Calculations with PBEsol in the unnamed code supply the formation energy, density and shear modulus of 14 crystals of four elements, which the following table sets side by side. Whether every one of these crystals can be made is a question such calculations leave open. Some exist only on paper.

```
crystal      structure  formation energy (eV/atom)  density (g/cm³)  shear modulus (GPa)
Mg2ZnCd2S5        Imm2                       −0.98            3.658                19.90
Li4CuAg3S4       I-42m                       −0.69            4.569                20.83
Zn3Cd3Se2S4       P3m1                       −0.67            4.938                22.05
Mg4ZrGeO8          I-4                       −2.59            3.558                27.63
Al2In2BiAs3         Pm                       −0.17            5.407                27.83
GaIn3SbP3          R3m                       −0.16            5.008                30.21
Al3NiCuPt         P4mm                       −0.61            8.487                55.19
V2CoNi2Si4        P3m1                       −0.26            5.454                67.19
TaAlCuAg          P4mm                       −0.07           10.541                70.30
TaAlCN            P3m1                       −0.50            7.829                79.89
AlRhRuMo          P4mm                       −0.47            9.876               127.33
VMoSiGe3            Cm                       −0.30            7.685               136.73
ZrTiNb2N4        I-4m2                       −1.53            7.490               159.75
TaNbV2C4        P4/mmm                       −0.53            8.790               216.94
```

Where the shear modulus is higher, the density tends to be higher too. Compare ZrTiNb2N4 with TaAlCuAg. The shear modulus is higher for ZrTiNb2N4, 159.75 GPa against 70.30 GPa, and still the density of ZrTiNb2N4 is lower: 7.490 g/cm³ against 10.541 g/cm³. The mean shear modulus reaches 140.29 GPa in the 3 crystals that contain vanadium and 58.26 GPa in the remaining crystals.